Below are the density and mean nearest-neighbour distance of 9 crystals that contain nickel. None of these numbers are measured. They come from MACE-MPA-0 calculations done in MACE. Keep in mind that the average atomic mass is simply worked out from the formula and involves no calculation of the crystal.

```
crystal               density (g/cm³)  mean nearest-neighbour distance (Å)  mean atomic mass (u)
MgNi4O8 (R-3m)                    4.8                                 1.90                 29.77
MgTi4NiO8 (F-43m)                 4.3                                 2.01                 28.75
CeYNi6B4 (P6/mmm)                 7.5                                 2.26                 52.04
NiP (Cmcm)                        6.1                                 2.28                 44.83
Co2NiPtSi2Ge2 (I4mm)              9.1                                 2.42                 71.63
Al2CoNi (Pmn2_1)                  5.9                                 2.44                 42.90
Al5Ni4Pt (P4/mmm)                 7.5                                 2.52                 56.48
ZrNi2Sn (P6_3/mmc)                8.5                                 2.61                 81.83
Ni4AgAuSn2 (P4/mmm)              10.9                                 2.68                 97.13
```

The largest mean nearest-neighbour distance in the table belongs to Ni4AgAuSn2 (2.68 Å), and the smallest to MgNi4O8 (1.90 Å). In most cases, a crystal whose mean atomic mass is higher also has a mean nearest-neighbour distance that is larger. The trend does not hold everywhere. CeYNi6B4 has a higher mean atomic mass than Al2CoNi (52.04 u vs. 42.90 u), and still its mean nearest-neighbour distance (2.26 Å) is smaller than that of Al2CoNi (2.44 Å).